## Computed minimum direct gaps for a set of crystals of two elements

For 10 crystals of two elements, we report the minimum direct gaps as obtained from calculations with r2SCAN+rVV10, run in VASP. The geometries come from an earlier relaxation with r2SCAN and were kept as they were for the present calculations. No calculation is needed for the mean atomic mass, which is obtained from the composition given by the formula.

```
crystal,structure,minimum direct gap (eV),mean atomic mass (u)
HgSe,P3_121,1.28,139.8
Cs2O,Pnnm,1.46,93.9
WS3,Cmcm,0.57,70.0
SiGe3,C2/m,0.79,61.5
GeO2,rutile,2.47,34.9
TiO2,Pbcn,3.04,26.6
BP,zinc blende,3.64,20.9
BP,R-3m,2.75,20.9
MgO,P4_2/mnm,4.11,20.2
SiC,wurtzite,4.45,20.0
```

The minimum direct gaps and mean atomic masses in the table broadly move in opposite directions, so that a crystal with a larger minimum direct gap usually has a lower mean atomic mass. Set against WS3, HgSe breaks the pattern: with 1.28 eV its minimum direct gap is larger than the 0.57 eV of WS3, but with 139.8 u its mean atomic mass is higher than the 70.0 u of WS3.